The table below lists the formation energy and minimum direct gap of 11 crystals of space group Imm2. All values were calculated with PBE in VASP.

```
crystal     formation energy (eV/atom)  minimum direct gap (eV)
BaCaHf2O6                        -3.35                     4.11
Zr2SiGeO8                        -2.63                     2.20
ZrAl2PbO6                        -2.59                     3.19
Mg2Zn3O5                         -1.92                     1.55
ScPb2AsO6                        -1.77                     2.58
Na2In2SeO3                       -1.26                     0.45
Na4P3Br3                         -0.79                     1.74
Cd3TeSeS                         -0.55                     0.44
Zn4HgTeSe4                       -0.54                     0.37
B3PN2                            -0.51                     0.72
Ga2B3PN4                         -0.36                     0.99
```

The minimum direct gap mostly runs against the formation energy. Crystals whose formation energy is higher generally show a smaller minimum direct gap. The trend does not hold for Ga2B3PN4 compared with Cd3TeSeS. Although Ga2B3PN4 has the higher formation energy, -0.36 eV/atom against -0.55 eV/atom, its minimum direct gap of 0.99 eV is larger than the 0.44 eV of Cd3TeSeS.